## Mean nearest-neighbour distance and density of states near the Fermi level of films with (0001) faces

All the values in the table below come from calculations, not measurements: r2SCAN in VASP 6.6.1 was used to work out the mean nearest-neighbour distance and density of states near the Fermi level of 15 films with (0001) faces.

| crystal | crystal structure | film | mean nearest-neighbour distance (Å) | DOS within 0.2 eV of the Fermi level (states/eV per atom) |
|---|---|---|---|---|
| In(0001) | hcp | 13.2 Å | 3.2729 | 0.5 |
| Bi(0001) | R-3m | 15.5 Å | 3.0735 | 0.1 |
| Li(0001) | R-3m | 14.9 Å | 3.0310 | 0.5 |
| ScCd3(0001) | P6_3/mmc | 12.0 Å | 3.0248 | 0.5 |
| Hf(0001) | hcp | 15.0 Å | 3.0176 | 1.0 |
| Zr3Al(0001) | P6_3/mmc | 7.5 Å | 2.9930 | 1.6 |
| Sb(0001) | R-3m | 14.7 Å | 2.9287 | 0.1 |
| Ag(0001) | hcp | 9.5 Å | 2.8929 | 0.3 |
| Ti3Pb(0001) | P6_3/mmc | 9.5 Å | 2.8186 | 1.4 |
| Ti(0001) | hcp | 16.2 Å | 2.7899 | 1.3 |
| LiAu(0001) | – | 10 Å, Au at the surface | 2.5931 | 0.3 |
| Li3Ga2(0001) | R-3m | 9.2 Å | 2.5711 | 0.4 |
| NbSi2(0001) | P6_222 | 4.4 Å | 2.5704 | 0.5 |
| Ir3W(0001) | P6_3/mmc | 4.4 Å | 2.5617 | 1.1 |
| Cu(0001) | hcp | 16.5 Å | 2.5218 | 0.3 |

Knowing the density of states near the Fermi level of a crystal in this table tells us little about its mean nearest-neighbour distance. Of the crystals in the table, In(0001) has the largest mean nearest-neighbour distance, at 3.2729 Å, and Cu(0001) has the smallest, at 2.5218 Å.